**Results for crystals that contain barium: density and volume per atom**

We calculated the density and volume per atom of 8 crystals that contain barium. The calculations used PBE and were run in VASP. The formula alone gives the mean atomic mass. No calculation was needed for it.

| crystal | density (g/cm³) | mean atomic mass (u) | volume per atom (Å³) |
|---|---|---|---|
| BaTe (zinc blende) | 3.6 | 132 | 60.64 |
| BaHgI4 (P-6m2) | 5.2 | 141 | 45.28 |
| Ba3C (Cu3Au type) | 5.2 | 106 | 34.06 |
| Ba2BCl (P4/mmm) | 4.1 | 80 | 32.33 |
| BaAgF3 (cubic perovskite) | 5.3 | 60 | 19.08 |
| BaCaSn4O8 (P-31m) | 5.6 | 56 | 16.39 |
| Ba2ZrO3 (P4/mmm) | 7.2 | 69 | 15.94 |
| BaMg2H3 (P-3m1) | 3.3 | 31 | 15.82 |

At the top of the range in volume per atom is BaTe, with 60.64 Å³. At the bottom is BaMg2H3, with 15.82 Å³. In general, a larger volume per atom goes with a higher mean atomic mass. Compare BaTe with BaHgI4. The volume per atom is 60.64 Å³ for BaTe and 45.28 Å³ for BaHgI4. The mean atomic mass is 132 u for BaTe and 141 u for BaHgI4, so it is lower for the crystal with the larger volume per atom. PBE tends to give slightly larger volumes than measured. Densities from PBE are thus slightly too low.